Calculated values of density of states near the Fermi level and work function for 7 films that contain silver are given below. All runs used r2SCAN+rVV10 in VASP 6.6.1. Before these runs, the structures had been relaxed using PBE.

```
crystal        crystal structure                    film  DOS within 0.2 eV of the Fermi level (states/eV per atom)  work function (eV)
Ag3Sn(100)                  Pmmn                  12.2 Å                                                      0.281                4.53
LiMg2Ag(110)             Heusler                   9.4 Å                                                      0.403                3.99
Li2AgSn(110)               F-43m                   7.0 Å                                                      0.429                4.08
AgAuBi(111)                    –  8 Å, Ag at the surface                                                      0.437                4.62
Mg4CdAg5(110)             P4/mmm                   4.8 Å                                                      0.450                3.94
CaAg(001)                   Cmcm                  11.7 Å                                                      0.651                3.18
ScAg(110)              CsCl type                  12.2 Å                                                      0.900                3.78
```

The density of states near the Fermi level ranged from 0.281 states/eV per atom for Ag3Sn(100) up to 0.900 states/eV per atom for ScAg(110). The table showed a tendency for the density of states near the Fermi level to be lower in crystals whose work function was larger. AgAuBi(111) and LiMg2Ag(110) were one exception. Although AgAuBi(111) had the larger work function (4.62 eV, against 3.99 eV for LiMg2Ag(110)), its density of states near the Fermi level of 0.437 states/eV per atom was higher than the 0.403 states/eV per atom of LiMg2Ag(110).